The table lists the density of states near the Fermi level and volume per atom of 7 crystals that contain carbon, calculated with r2SCAN in the unnamed code.

| crystal | structure | DOS within 0.2 eV of the Fermi level (states/eV per atom) | volume per atom (Å³) |
|---|---|---|---|
| TaCrMoC3 | P3m1 | 0.45 | 10.21 |
| TiTaNb2C4 | P4/mmm | 0.31 | 10.96 |
| In2Ni6C | Fm-3m | 0.63 | 11.81 |
| Zr4CN3 | P4/mmm | 0.31 | 12.31 |
| NiPd5C2 | C2 | 0.42 | 12.61 |
| Ta3VC2 | P3m1 | 0.30 | 13.11 |
| Ge3Sn2C | P3m1 | 0.09 | 22.45 |

- The volume per atom and the density of states near the Fermi level tend to move in opposite directions across the table.
- The tendency does not hold for NiPd5C2 and TiTaNb2C4: the volume per atom of NiPd5C2 is larger (12.61 Å³ against 10.96 Å³), but its density of states near the Fermi level, 0.42 states/eV per atom, is higher than that of TiTaNb2C4, 0.31 states/eV per atom.
- The density of states near the Fermi level ranges from 0.09 states/eV per atom for Ge3Sn2C to 0.63 states/eV per atom for In2Ni6C.